### Outward shift of the neighbours, defect formation energy and maximum shift of a host atom of point defects in crystals that contain arsenic from calculation

Here I collect 12 point defects in crystals that contain arsenic and give their outward shift of the neighbours, defect formation energy and maximum shift of a host atom, each calculated with r2SCAN using VASP.

```
crystal    crystal structure                                            defect  mean outward shift of neighbours (Å)  defect formation energy (eV)  max. shift of a host atom (Å)
Ga6As3P2N                 Cm  P-on-As antisite (site 1 of 3), cell of 36 atoms                                −0.060                        −0.222                           0.06
Al2AsP                  P3m1  P-on-Al antisite (site 3 of 6), cell of 48 atoms                                 0.053                         3.061                           0.06
AlGaSbAs                P3m1               Al-on-As antisite, cell of 36 atoms                                 0.020                         2.460                           0.11
B4AsN3                  Pmm2                      As vacancy, cell of 31 atoms                                −0.135                        −0.818                           0.49
Al2GaAs3                  Cm        As vacancy (site 3 of 6), cell of 35 atoms                                −0.206                         4.167                           0.48
In2AsP                   R3m                In-on-P antisite, cell of 28 atoms                                 0.170                         2.567                           0.21
BeSiAs2                I-42d               Si-on-Be antisite, cell of 32 atoms                                 0.110                         2.865                           0.11
Ga3Sb2As               I-4m2                      As vacancy, cell of 29 atoms                                −0.315                         3.590                           0.47
TaSiAs                P4/nmm               Si-on-Ta antisite, cell of 24 atoms                                 0.007                         4.742                           0.10
CdSnAs2                 R-3m               As-on-Sn antisite, cell of 28 atoms                                −0.091                         0.624                           0.09
Al6As3PN2               P31m               Al-on-As antisite, cell of 36 atoms                                 0.029                         3.263                           0.40
In4AsP3                P-43m                       P vacancy, cell of 31 atoms                                −0.252                         2.837                           0.38
```

- I find the highest defect formation energy for the Si-on-Ta antisite in TaSiAs, 4.742 eV, and the lowest for the As vacancy in B4AsN3, −0.818 eV.
- There is no clear tendency linking the defect formation energies and the maximum shifts of a host atom of these crystals.
- Of the crystals in the table, 3 contain nitrogen. Their mean defect formation energy is 0.741 eV, while the others average 2.990 eV.

For these neutral defects, the energies refer to atoms exchanged with the pure elements.